Calculated values of Young's modulus, longitudinal speed of sound and elastic constant C11 are given for 11 crystals that contain indium. The calculations used GFN1-xTB in tblite 0.8.0.

```json
[
  {"crystal": "In8AsP7", "structure": "R3", "Young's modulus (GPa)": 70.26, "longitudinal speed of sound (km/s)": 4.40, "C11 (GPa)": 96.94},
  {"crystal": "In3AsP2", "structure": "P-4m2", "Young's modulus (GPa)": 52.93, "longitudinal speed of sound (km/s)": 4.24, "C11 (GPa)": 93.14},
  {"crystal": "Ga2InBAs4", "structure": "P3m1", "Young's modulus (GPa)": 70.80, "longitudinal speed of sound (km/s)": 4.46, "C11 (GPa)": 101.49},
  {"crystal": "Ga3InAsP3", "structure": "P3m1", "Young's modulus (GPa)": 89.15, "longitudinal speed of sound (km/s)": 5.14, "C11 (GPa)": 116.94},
  {"crystal": "AlGa4InAs6", "structure": "P3m1", "Young's modulus (GPa)": 67.21, "longitudinal speed of sound (km/s)": 4.31, "C11 (GPa)": 96.66},
  {"crystal": "AlInP2", "structure": "P-4m2", "Young's modulus (GPa)": 75.88, "longitudinal speed of sound (km/s)": 5.52, "C11 (GPa)": 116.11},
  {"crystal": "Al3GaInP5", "structure": "R3m", "Young's modulus (GPa)": 88.37, "longitudinal speed of sound (km/s)": 6.12, "C11 (GPa)": 119.51},
  {"crystal": "Ga3InAsN3", "structure": "P3m1", "Young's modulus (GPa)": 81.52, "longitudinal speed of sound (km/s)": 4.62, "C11 (GPa)": 118.74},
  {"crystal": "GaIn2P3", "structure": "P3m1", "Young's modulus (GPa)": 77.85, "longitudinal speed of sound (km/s)": 5.01, "C11 (GPa)": 111.46},
  {"crystal": "Ga3InAs4", "structure": "P3m1", "Young's modulus (GPa)": 66.46, "longitudinal speed of sound (km/s)": 4.19, "C11 (GPa)": 94.88},
  {"crystal": "Ga3InO6", "structure": "R3", "Young's modulus (GPa)": 60.74, "longitudinal speed of sound (km/s)": 4.89, "C11 (GPa)": 213.14}
]
```

Ga3InAsP3 has the highest Young's modulus (89.15 GPa), while In3AsP2 has the lowest Young's modulus (52.93 GPa). As a tendency, a higher Young's modulus goes with a higher longitudinal speed of sound. Compare In8AsP7 with Ga3InO6: the Young's modulus is 70.26 GPa against 60.74 GPa, so higher for In8AsP7, while the longitudinal speed of sound of In8AsP7 is lower, 4.40 km/s against 4.89 km/s. A further exception is Ga3InAsN3 against AlInP2. Ga3InAsN3 has the higher Young's modulus (81.52 GPa against 75.88 GPa), yet its longitudinal speed of sound, at 4.62 km/s, is lower than the 5.52 km/s of AlInP2.